Calculated density of states near the Fermi level and density of crystals of space group R-3m

Here we look at 6 crystals of space group R-3m. For each of them the table gives the density of states near the Fermi level and density, calculated with SCAN in VASP.

```
crystal	DOS within 0.2 eV of the Fermi level (states/eV per atom)	density (g/cm³)
Hf2Al3Pd	0.77	9.1
Ag5Ge2	0.31	9.0
ScInTe2	0.21	5.6
Zr5Al2C3	0.26	5.5
AlSb	0.50	5.6
RhRu	0.99	12.7
```

Crystals with a higher density of states near the Fermi level tend to have a higher density as well. Zr5Al2C3 and ScInTe2 are one example that goes against this tendency. Zr5Al2C3 has the higher density of states near the Fermi level (0.26 states/eV per atom against 0.21 states/eV per atom), but its density is lower: 5.5 g/cm³ against 5.6 g/cm³. Among the crystals in the table, RhRu has the highest density of states near the Fermi level (0.99 states/eV per atom), and ScInTe2 has the lowest density of states near the Fermi level (0.21 states/eV per atom).